Calculated mean nearest-neighbour distance and density of states near the Fermi level of crystals that contain tungsten

The values below are mean nearest-neighbour distance and density of states near the Fermi level of 12 crystals that contain tungsten, computed with r2SCAN as implemented in VASP.

\begin{tabular}{lrr}
\hline
crystal & mean nearest-neighbour distance (Å) & DOS within 0.2 eV of the Fermi level (states/eV per atom) \\
\hline
AlW (P3m1) & 2.7631 & 0.6 \\
W2Mo3 (Fmmm) & 2.7353 & 0.5 \\
W6Mo (C2/m) & 2.7417 & 0.4 \\
W2Mo (Cmme) & 2.7343 & 0.5 \\
TiCuRuW (P4mm) & 2.5859 & 0.4 \\
Ta2WN3 (P-6m2) & 2.2108 & 0.4 \\
HfWC2 (P4/mmm) & 2.2270 & 0.3 \\
TaW3C2N2 (Cm) & 2.1912 & 0.2 \\
WP (wurtzite) & 2.3791 & 0.6 \\
PdWGe (P4/nmm) & 2.5978 & 0.6 \\
CrWN2 (Pmm2) & 2.1005 & 0.6 \\
NbAl6W (P4/mmm) & 2.6991 & 0.4 \\
\hline
\end{tabular}

No clear tendency links the density of states near the Fermi level of these crystals to their mean nearest-neighbour distance. Of all entries, AlW has the largest mean nearest-neighbour distance, 2.7631 Å, and CrWN2 the smallest, 2.1005 Å.